# Calculated maximum atomic spin moments of crystals that contain copper

The following table gives maximum atomic spin moments for 16 crystals that contain copper. The values were obtained from r2SCAN calculations performed with VASP 6.6.1. The crystal structures had been relaxed beforehand with LDA. The values of mean atomic mass derive from the composition, not from the calculations.

```
crystal            max. spin moment of an atom (μB)  mean atomic mass (u)
Cr2CuAgSe4 (Cm)                               3.108                 73.91
CrCuSe2 (R3m)                                 3.089                 68.37
Cr2CuSe4 (spinel)                             2.977                 69.06
CoNiCuPt (Pmmm)                               2.125                 94.06
Co2Ni2Cu (R3m)                                1.871                 59.76
Co4Cu (Immm)                                  1.828                 59.86
InCoCuPd (F-43m)                              1.822                 85.93
InCoCuAu (F-43m)                              1.725                108.57
Fe2CuSe4 (spinel)                             1.455                 70.16
VCu2BrN2 (P-6m2)                              0.833                 47.66
In2CuGeO6 (P-6m2)                             0.744                 46.18
CdCuF4 (P4/mmm)                               0.734                 41.99
V2CdCuO7 (C2)                                 0.680                 35.44
Mg2CuO3 (P-3m1)                               0.648                 26.69
GaIn4CuO8 (F-43m)                             0.215                 51.47
ZnCu2SnO4 (P-3m1)                             0.183                 46.90
```

As a rule, though not without exception, the crystals with a higher mean atomic mass also show a larger maximum atomic spin moment. The tendency does not hold for InCoCuAu and CrCuSe2. Although InCoCuAu has a higher mean atomic mass (108.57 u, against 68.37 u for CrCuSe2), its maximum atomic spin moment of 1.725 μB is smaller than the 3.089 μB of CrCuSe2. The comparison of Fe2CuSe4 with Co2Ni2Cu yields a further exception. Of the two, Fe2CuSe4 has the higher mean atomic mass, 70.16 u as opposed to 59.76 u. Its maximum atomic spin moment, however, is smaller: 1.455 μB for Fe2CuSe4 against 1.871 μB for Co2Ni2Cu. Cr2CuSe4 (mean atomic mass 69.06 u, maximum atomic spin moment 2.977 μB) and Fe2CuSe4 (mean atomic mass 70.16 u, maximum atomic spin moment 1.455 μB) are nearly matched in the first property and distinct in the second. A mean maximum atomic spin moment of 3.058 μB is found for the 3 entries that contain chromium, as against 1.143 μB for the others.